Table of point defects in crystals that contain zinc with change in volume per atom, maximum gap near the Fermi level and distance to the site's neighbours

The table lists change in volume per atom, maximum gap near the Fermi level and distance to the site's neighbours for 9 point defects in crystals that contain zinc. I calculated all values with r2SCAN in GPAW 26.7.0.

```
crystal,crystal structure,defect,change in volume (%),max. gap near the Fermi level (eV),mean distance to neighbours (Å)
Zn5HgSe6,Pm,16.7% Cl,7.3,0.4,2.86
Zn2SiSnN4,Pc,25% Al,0.7,1.9,1.89
Zn3Al2S6,R3,16.7% P,0.6,3.3,2.33
ZnTe,P6_422,16.7% As,-4.1,0.8,2.48
ZnSnAs2,I-42d,25% S,-1.5,0.3,2.52
Zn3Se2S,P3m1,"P-doped, cell of 24 atoms",0.1,2.0,2.32
ZnS,P6_3mc,12.5% P,0.1,1.5,2.37
ZnAl2Se4,I-4,25% Ge,2.3,1.1,2.54
CdZnS2,P3m1,25% I,16.4,1.3,2.93
```

Crystals with a larger distance to the site's neighbours mostly have a smaller maximum gap near the Fermi level. Compare CdZnS2 with 25% I and ZnSnAs2 with 25% S. The distance to the site's neighbours of CdZnS2 with 25% I is larger (2.93 Å against 2.52 Å), but its maximum gap near the Fermi level, 1.3 eV, is larger than that of ZnSnAs2 with 25% S, 0.3 eV. I split the table: 4 crystals contain sulfur, with a mean maximum gap near the Fermi level of 2.0 eV. The rest have a mean of 0.9 eV. The maximum gap near the Fermi level is largest for Zn3Al2S6 with 16.7% P, with 3.3 eV, and smallest for ZnSnAs2 with 25% S, with 0.3 eV. For Zn3Al2S6 with 16.7% P and P-doped Zn3Se2S the distance to the site's neighbours is almost equal (2.33 Å, 2.32 Å). Their maximum gaps near the Fermi level differ clearly, 3.3 eV and 2.0 eV.